# Calculated mean nearest-neighbour distance and band gap for crystals of space group P3m1

Using SIESTA 5.4.2 with AM05, we calculated the mean nearest-neighbour distance and band gap for 12 crystals of space group P3m1. The table shows what came out.

```
crystal       mean nearest-neighbour distance (Å)  band gap (eV)
AlGaInSb3                                  2.6962          0.000
Cd2SeS                                     2.5730          0.869
Mg6Se5S                                    2.5601          2.758
ZnCd2HgSe2S2                               2.5076          0.150
YScInN3                                    2.3127          1.095
MgSiP2                                     2.2889          0.000
HfMoN2                                     2.2109          0.000
NbWCN                                      2.1959          0.000
W2MoN3                                     1.9826          0.000
Ga3AlN4                                    1.9306          2.345
GaAlN2                                     1.9167          2.797
ZnSiN2                                     1.7830          0.828
```

A similar band gap does not mean a similar mean nearest-neighbour distance: Mg6Se5S has 2.758 eV and GaAlN2 has 2.797 eV, but their mean nearest-neighbour distances are 2.5601 Å and 1.9167 Å. Sorting by band gap leaves the mean nearest-neighbour distance without a clear pattern. Among the crystals that contain gallium, 3 in all, the mean band gap is 1.714 eV, while the remaining crystals average 0.633 eV.